**A table of surface energy and mean nearest-neighbour distance for films that contain tantalum**

For each of 12 films that contain tantalum, the table shows the surface energy and mean nearest-neighbour distance. These are calculated values (PBEsol, the unnamed code).

| crystal | crystal structure | film | surface energy (J/m²) | mean nearest-neighbour distance (Å) |
|---|---|---|---|---|
| Ta2WMoN4(010) | Cm | 6.1 Å | 1.41 | 1.9531 |
| Ta2AlC(10-10) | P6_3/mmc | 5.3 Å | 2.99 | 2.2736 |
| HfTa4C5(100) | C2/m | 4.6 Å | 4.16 | 2.0416 |
| Ta2WCN2(010) | Amm2 | 8.8 Å | 3.58 | 2.1423 |
| ScTaO4(100) | Cmmm | 13.3 Å | 1.79 | 1.9164 |
| TaPd8(100) | I4/mmm | 12.4 Å | 2.14 | 2.6877 |
| ScTaRu2(110) | Heusler | 8.9 Å | 2.56 | 2.6062 |
| TaNbN2(110) | Cmc2_1 | 8.2 Å | 3.24 | 2.1112 |
| TaSiC2(11-20) | P3m1 | 8.0 Å | 2.22 | 1.9122 |
| Ta2C(10-10) | CdI2 type | 10.7 Å | 3.95 | 2.1432 |
| TaNbO5(010) | P2_1/m | 5.7 Å | 0.71 | 1.8638 |
| LiTa2AgTe6(010) | C2/m | 5.5 Å | 0.77 | 2.6987 |

By surface energy, HfTa4C5(100) comes out on top with 4.16 J/m² and TaNbO5(010) at the bottom with 0.71 J/m². The surface energy does not follow the mean nearest-neighbour distance in any clear way. The 5 crystals that contain carbon have a mean surface energy of 3.38 J/m², the rest one of 1.80 J/m².